Results for crystals of space group F-43m that contain selenium: lattice parameter a, bulk modulus and Young's modulus

Using UPET 0.3.1 at the PET-OMat-S level, we calculated the lattice parameter a, bulk modulus and Young's modulus of 14 crystals of space group F-43m that contain selenium. The values are listed below. The mean atomic mass needs no calculation, since it follows from the formula alone.

```
crystal,a (Å),bulk modulus (GPa),Young's modulus (GPa),mean atomic mass (u)
Mn4AlCuSe8,10.6169,65.5,57.4,67
MgSc4CdSe8,11.3005,57.5,54.1,68
MgSc4MnSe8,11.1953,57.3,54.7,64
Sc4MnZnSe8,11.1172,60.1,60.7,67
InMo4Se8,10.4198,68.7,84.0,87
MgSc4ZnSe8,11.1619,58.1,59.1,64
Ti4AlCuSe8,10.6591,71.7,80.8,65
VAl4HgSe8,10.8763,64.5,66.2,71
ZnCr4NiSe8,10.4522,70.3,74.9,69
CaMgSc4Se8,11.4212,53.8,39.2,63
LiAlCo4Se8,10.2100,71.4,70.3,64
AlNi4CuSe8,10.2225,80.1,76.7,68
LiScCo4Se8,10.3477,70.0,18.5,66
Al4GaHgSe8,10.9656,56.5,57.3,72
```

On the whole, the bulk modulus is lower where the lattice parameter a is larger. Ti4AlCuSe8 and InMo4Se8 go against this tendency. The lattice parameter a is larger for Ti4AlCuSe8 (10.6591 Å) than for InMo4Se8 (10.4198 Å), whereas the bulk modulus of Ti4AlCuSe8, 71.7 GPa, is higher than that of InMo4Se8, 68.7 GPa. Averaged over the 4 crystals that contain magnesium, the bulk modulus is 56.7 GPa. The remaining crystals average 67.9 GPa. AlNi4CuSe8 has the highest bulk modulus in the table, at 80.1 GPa, whereas the lowest bulk modulus belongs to CaMgSc4Se8, at 53.8 GPa.